# Values of formation energy and shear modulus in crystals of space group P4/mmm

This table covers 10 crystals of space group P4/mmm. Their formation energy and shear modulus were obtained from calculations with r2SCAN in the unnamed code.

| crystal | formation energy (eV/atom) | shear modulus (GPa) |
|---|---|---|
| Ba2ZrSnO6 | -3.041 | 100.9 |
| Lu5Y2GaN8 | -1.743 | 136.7 |
| Sc3GaN4 | -1.647 | 155.2 |
| Na2HgSI | -0.978 | 9.4 |
| TiNbAl2 | -0.409 | 74.0 |
| TaCrC2 | -0.362 | 202.1 |
| CoRuSi4 | -0.346 | 69.5 |
| TaNbRu2 | -0.330 | 90.3 |
| ZnFe2Co4Si | -0.279 | 110.5 |
| AgIr2W | 0.008 | 99.5 |

The table shows no clear relation between the shear modulus and the formation energy. Although their shear modulus is almost equal (100.9 GPa for Ba2ZrSnO6, 99.5 GPa for AgIr2W), the two crystals differ markedly in formation energy, with -3.041 eV/atom and 0.008 eV/atom. Among the crystals listed, AgIr2W has the highest formation energy, at 0.008 eV/atom, and Ba2ZrSnO6 the lowest formation energy, at -3.041 eV/atom. The results say nothing about whether all of these crystals can be produced, and some are purely hypothetical.